# Maximum gap near the Fermi level and maximum atomic spin moment of point defects in crystals that contain nitrogen

For this part of the report, 9 point defects in crystals that contain nitrogen were calculated with PBEsol in Quantum ESPRESSO, and their maximum gap near the Fermi level and maximum atomic spin moment are given in the table.

| crystal | crystal structure | defect | max. gap near the Fermi level (eV) | max. spin moment of an atom (μB) |
|---|---|---|---|---|
| Mg2SiGeN4 | P2_1 | S-doped, cell of 32 atoms | 2.5 | 0.09 |
| AlBN2 | Pmc2_1 | Ge-doped, cell of 32 atoms | 1.9 | 0.13 |
| Sc5GaN6 | P-6m2 | Sc vacancy (site 2 of 3), cell of 35 atoms | 1.4 | 0.18 |
| Al3Ga2InN6 | P3m1 | Si-doped, cell of 36 atoms | 1.1 | 0.21 |
| Mg3MoN4 | Pmn2_1 | Ag-doped, cell of 32 atoms | 2.3 | 0.22 |
| Si3N4 | I-43d | N interstitial, cell of 29 atoms | 2.0 | 0.22 |
| AlN | wurtzite | C-doped, cell of 36 atoms | 3.3 | 0.33 |
| BN | – | B vacancy, sheet, cell of 31 atoms | 3.0 | 0.41 |
| ScAlN2 | Cm | Fe-doped, +1.5% biaxial strain in the (10-10) plane, cell of 36 atoms | 1.1 | 3.29 |

The maximum gap near the Fermi level and the maximum atomic spin moment did not appear to be related in any clear way.